**Crystals that contain iridium: density, longitudinal speed of sound and formation energy**

Here we look at 10 crystals that contain iridium. Their density, longitudinal speed of sound and formation energy were calculated with MACE-MPA-0, using MACE, and are given in the table.

```
crystal        structure  density (g/cm³)  longitudinal speed of sound (km/s)  formation energy (eV/atom)
Al8CuPtIr2          C222            7.555                                5.35                     -0.5723
AlIr2Si2           P-3m1           10.287                                5.44                     -0.6340
TiIrAs      half-Heusler            9.862                                5.06                     -0.7317
PtIrSi                Pm           15.953                                4.23                     -0.4861
NiAgIr6            P-6m2           19.073                                4.72                      0.2806
Al2Ir       antifluorite            8.007                                4.96                     -0.7103
Pt3IrSi4            I4mm           12.880                                4.72                     -0.5837
PdPt2IrSi4            Pm           11.138                                5.09                     -0.6752
Cu3Ir               Pmm2           12.481                                4.48                      0.0878
TiIrO4              Cmmm            7.588                                6.31                     -1.9533
```

Looking at the longitudinal speed of sound, the two ends are TiIrO4 (6.31 km/s) and PtIrSi (4.23 km/s). Crystals with a higher longitudinal speed of sound mostly have a lower density. AlIr2Si2 and Al2Ir depart from this pattern. The longitudinal speed of sound is higher for AlIr2Si2 (5.44 km/s) than for Al2Ir (4.96 km/s), yet the density of AlIr2Si2, at 10.287 g/cm³, is higher than the 8.007 g/cm³ found for Al2Ir.